**Calculated change in volume per atom and distance to the site's neighbours of point defects in crystals that contain tin**

The table lists the change in volume per atom and distance to the site's neighbours of 10 point defects in crystals that contain tin, calculated with PET-MAD-S 1.6 in UPET.

```
crystal     crystal structure                      defect  change in volume (%)  mean distance to neighbours (Å)
SnPb3Te3Se             P4/mmm  Bi-doped, cell of 32 atoms                  -0.1                             3.17
SnPb2Se3                P-3m1  Cl-doped, cell of 24 atoms                   0.5                             3.16
InAg6Sn                P4/mmm  Zn-doped, cell of 32 atoms                  -1.5                             2.91
CdSn2Te2Se               P3m1  As-doped, cell of 24 atoms                  -1.8                             2.90
Ge2Sn3                     Cm                    8.33% Si                   0.1                             2.90
Sn3P2N2                P2_1/m  Se-doped, cell of 28 atoms                   1.6                             2.88
Cu3Sn                    Pmmn                    4.17% Ag                   1.6                             2.79
ZnSnSb2                 I-42d                    12.5% Al                  -1.3                             2.68
SiGe2Sn                    Pm                    16.7% As                   1.2                             2.56
InSnBrO3                 Pmmm  Sb-doped, cell of 24 atoms                  -0.2                             2.08
```

No clear relation between the change in volume per atom and the distance to the site's neighbours can be seen in this table.